For 15 crystals of space group I4/mmm, the table gives the density, density of states near the Fermi level and mean nearest-neighbour distance as calculated with r2SCAN in VASP 6.6.1. The column of mean atomic mass follows from the chemical formula and was not calculated.

| crystal | mean atomic mass (u) | density (g/cm³) | DOS within 0.2 eV of the Fermi level (states/eV per atom) | mean nearest-neighbour distance (Å) |
|---|---|---|---|---|
| LaC2 | 54.31 | 5.28 | 0.322 | 1.740 |
| Hf2Si3N5 | 51.13 | 8.30 | 0.179 | 1.887 |
| TiTa2Cr2C5 | 57.38 | 9.20 | 0.369 | 2.099 |
| Zn2SnO3 | 49.58 | 6.68 | 0.110 | 2.106 |
| Zr4CrC2N3 | 48.29 | 6.66 | 0.239 | 2.201 |
| Sc2Si2B | 31.38 | 2.79 | 0.471 | 2.206 |
| NiCu3 | 62.33 | 9.27 | 0.422 | 2.499 |
| SrCo2As2 | 71.07 | 6.52 | 0.515 | 2.503 |
| TiGa5Cu2 | 65.45 | 7.57 | 0.264 | 2.618 |
| WGe2 | 109.70 | 12.09 | 0.210 | 2.672 |
| Pd2W | 132.23 | 14.51 | 0.654 | 2.717 |
| LiAu3 | 149.46 | 15.10 | 0.220 | 2.809 |
| InAg4Sn2Sb | 113.19 | 7.95 | 0.460 | 2.850 |
| TlAg2Se2 | 115.61 | 7.81 | 0.693 | 2.856 |
| LuAg2 | 130.24 | 10.75 | 0.324 | 2.977 |

The density and the mean atomic mass mostly rise together: crystals with a higher density usually show a higher mean atomic mass. Hf2Si3N5 and SrCo2As2 depart from this pattern. The density is higher for Hf2Si3N5 (8.30 g/cm³) than for SrCo2As2 (6.52 g/cm³), yet the mean atomic mass of Hf2Si3N5, at 51.13 u, is lower than the 71.07 u found for SrCo2As2. In SrCo2As2 the atoms weigh more on average than in Hf2Si3N5, yet SrCo2As2 is less dense. The reason is the larger volume per atom, 18.1 Å³ as against 10.2 Å³. The tendency also fails for NiCu3 and TlAg2Se2. Of the two, NiCu3 has the higher density, at 9.27 g/cm³ against 7.81 g/cm³, while its mean atomic mass (62.33 u) is lower than that of TlAg2Se2 (115.61 u). The lower density of TlAg2Se2 despite its heavier atoms follows from its volume per atom, 24.6 Å³, compared with 11.2 Å³ for NiCu3. Of the crystals in the table, LiAu3 has the highest density, 15.10 g/cm³, and Sc2Si2B the lowest density, 2.79 g/cm³.